The change in volume per atom and distance to the site's neighbours shown here for 7 point defects in crystals that contain indium were not measured but calculated, with PBEsol as implemented in GPAW.

| crystal | crystal structure | defect | change in volume (%) | mean distance to neighbours (Å) |
|---|---|---|---|---|
| Al2GaInS6 | R3 | Hg-doped, cell of 30 atoms | 2.7 | 2.67 |
| AlInP2 | R3m | Sn-doped, cell of 28 atoms | 2.5 | 2.66 |
| Al2GaIn2Sb5 | Imm2 | 10% Sn | 0.0 | 2.64 |
| Al2InAsP2 | P3m1 | 12.5% Se | 1.2 | 2.62 |
| InAs | zinc blende | 6.25% Mn | -1.7 | 2.43 |
| Ga4In2SbAs5 | P3m1 | 6.67% Si | -0.6 | 2.42 |
| Y3Al2InN6 | P31m | 16.7% O | -0.1 | 2.19 |

The distance to the site's neighbours and the change in volume per atom tended to rise together: where the distance to the site's neighbours was larger, the change in volume per atom was usually larger as well. A comparison of InAs with 6.25% Mn and Y3Al2InN6 with 16.7% O gave a contrary result: InAs with 6.25% Mn had a larger distance to the site's neighbours (2.43 Å, against 2.19 Å for Y3Al2InN6 with 16.7% O), but its change in volume per atom was smaller (-1.7 %, against -0.1 %). A mean change in volume per atom of -0.4 % was found for the 3 crystals that contain arsenic, and one of 1.3 % for the rest.